Band gap, mean nearest-neighbour distance and density in a set of crystals that contain silicon

What follows is a table of band gap, mean nearest-neighbour distance and density for 11 crystals that contain silicon, computed with PBEsol in ABINIT 10.8.3. Mean atomic mass in the table comes from the formula, not from the calculations.

```
crystal,structure,band gap (eV),mean nearest-neighbour distance (Å),density (g/cm³),mean atomic mass (u)
Si5Ge,P-3m1,0.246,2.362,2.88,35.51
ScAlSi2O7,C2,4.742,1.693,3.48,21.83
SiC,WC type,0.000,2.081,3.72,20.05
SiSn,zinc blende,0.456,2.597,4.52,73.40
Zr2SiGeO8,Pm,2.346,1.900,5.35,34.26
CoSi,NiAs type,0.000,2.295,6.01,43.51
SiGeSn2O8,I-4,1.575,1.785,6.39,38.84
ZrPd2Si2,I4/mmm,0.000,2.469,7.70,72.05
SiGePb2O8,Cmm2,0.000,1.892,7.96,53.59
HfSi,Cmmm,0.000,2.716,10.09,103.29
IrSi,P2_13,0.000,2.466,13.86,110.15
```

IrSi has the highest density here (13.86 g/cm³), and Si5Ge the lowest (2.88 g/cm³). Crystals with a higher mean atomic mass mostly have a higher density as well, though not in every case. SiSn goes against this: its mean atomic mass is higher than that of SiGeSn2O8 (73.40 u against 38.84 u), yet its density is lower, 4.52 g/cm³ against 6.39 g/cm³. More room per atom is the whole story here. SiSn has 26.96 Å³ per atom and SiGeSn2O8 only 10.09 Å³, so even with heavier atoms SiSn ends up less dense.